# Crystals that contain manganese: formation energy, density of states near the Fermi level, degree of spin polarisation near the Fermi level and maximum atomic spin moment

16 crystals that contain manganese, each with its formation energy, density of states near the Fermi level, degree of spin polarisation near the Fermi level and maximum atomic spin moment. The numbers come from my PBEsol calculations in VASP.

<table>
<tr><th>crystal</th><th>structure</th><th>formation energy (eV/atom)</th><th>DOS within 0.2 eV of the Fermi level (states/eV per atom)</th><th>degree of spin polarisation (%)</th><th>max. spin moment of an atom (μB)</th></tr>
<tr><td>Ti2MnCrO6</td><td>R3</td><td>−2.480</td><td>0.33</td><td>95.32</td><td>4.152</td></tr>
<tr><td>NbMn2RuO6</td><td>R3</td><td>−1.696</td><td>0.37</td><td>99.80</td><td>4.245</td></tr>
<tr><td>MnFeB2</td><td>P2_1/m</td><td>−0.509</td><td>0.52</td><td>52.93</td><td>1.679</td></tr>
<tr><td>Mn2Ni4HgSi</td><td>R-3m</td><td>−0.168</td><td>0.63</td><td>15.75</td><td>3.320</td></tr>
<tr><td>MnCuPd2</td><td>Heusler</td><td>−0.164</td><td>0.26</td><td>8.58</td><td>3.828</td></tr>
<tr><td>Mn4AlInC2</td><td>P-6m2</td><td>−0.122</td><td>0.68</td><td>14.12</td><td>1.906</td></tr>
<tr><td>BaNbMnBi2</td><td>I-4m2</td><td>−0.102</td><td>0.55</td><td>40.40</td><td>3.187</td></tr>
<tr><td>Mn2Ni3Pd3</td><td>P4mm</td><td>−0.101</td><td>1.00</td><td>11.40</td><td>3.597</td></tr>
<tr><td>Mn3GaCo3Ge</td><td>P4mm</td><td>−0.093</td><td>0.89</td><td>5.52</td><td>2.234</td></tr>
<tr><td>MnFe5Co2Pt2</td><td>P4/mmm</td><td>−0.025</td><td>0.91</td><td>23.89</td><td>2.732</td></tr>
<tr><td>V3Mn3Sn2</td><td>P-6m2</td><td>−0.016</td><td>0.91</td><td>11.32</td><td>1.524</td></tr>
<tr><td>MnAlIn</td><td>Fmmm</td><td>0.009</td><td>0.61</td><td>22.24</td><td>1.678</td></tr>
<tr><td>Mn2Fe2Co</td><td>Cm</td><td>0.023</td><td>1.49</td><td>11.13</td><td>1.072</td></tr>
<tr><td>MnFe2</td><td>Cmme</td><td>0.040</td><td>1.28</td><td>47.31</td><td>2.157</td></tr>
<tr><td>Mn2Co3Pd</td><td>P3m1</td><td>0.107</td><td>1.28</td><td>34.53</td><td>1.719</td></tr>
<tr><td>MnFePb4</td><td>I422</td><td>0.266</td><td>0.75</td><td>31.61</td><td>3.233</td></tr>
</table>

Where the formation energy is higher, the density of states near the Fermi level is mostly higher as well. One exception: MnAlIn has a higher formation energy than Mn2Ni3Pd3, 0.009 eV/atom against −0.101 eV/atom, but its density of states near the Fermi level is lower, 0.61 states/eV per atom against 1.00 states/eV per atom.